Crystals that contain tellurium compared by maximum zone-centre phonon frequency without LO shift, mean nearest-neighbour distance and formation energy

Tabulated are calculated maximum zone-centre phonon frequency without LO shift, mean nearest-neighbour distance and formation energy (PBEsol, VASP 6.6.1) for 9 crystals that contain tellurium.

<table>
<tr><th>crystal</th><th>max. phonon at Γ, no LO shift (cm⁻¹)</th><th>mean nearest-neighbour distance (Å)</th><th>formation energy (eV/atom)</th></tr>
<tr><td>RbBiTe2 (R-3m)</td><td>129</td><td>3.2628</td><td>−0.60</td></tr>
<tr><td>GeSnSb2Te5 (Cm)</td><td>147</td><td>2.9168</td><td>−0.10</td></tr>
<tr><td>GaAuTe2 (I-42d)</td><td>199</td><td>2.6644</td><td>−0.18</td></tr>
<tr><td>Zn6Te5Se (Cm)</td><td>202</td><td>2.5507</td><td>−0.44</td></tr>
<tr><td>Te8S (C2)</td><td>230</td><td>2.7721</td><td>0.01</td></tr>
<tr><td>ZnHgTeS (Pmm2)</td><td>241</td><td>2.4905</td><td>−0.32</td></tr>
<tr><td>Mn2TeS (P3m1)</td><td>293</td><td>2.4510</td><td>−0.07</td></tr>
<tr><td>SrAl2Te4 (I422)</td><td>342</td><td>2.7546</td><td>−0.80</td></tr>
<tr><td>Mg6WTeO12 (R-3)</td><td>832</td><td>1.9526</td><td>−2.43</td></tr>
</table>

Crystals with a higher maximum zone-centre phonon frequency without LO shift mostly have a smaller mean nearest-neighbour distance. Counter to this, the mean nearest-neighbour distance of Te8S (2.7721 Å) is larger than that of GaAuTe2 (2.6644 Å), although Te8S has the higher maximum zone-centre phonon frequency without LO shift (230 cm⁻¹ against 199 cm⁻¹).

SrAl2Te4 and Zn6Te5Se also deviate, since SrAl2Te4 has the higher maximum zone-centre phonon frequency without LO shift (342 cm⁻¹ vs. 202 cm⁻¹) but the larger mean nearest-neighbour distance (2.7546 Å vs. 2.5507 Å). Extremes of maximum zone-centre phonon frequency without LO shift: Mg6WTeO12 at 832 cm⁻¹ and RbBiTe2 at 129 cm⁻¹.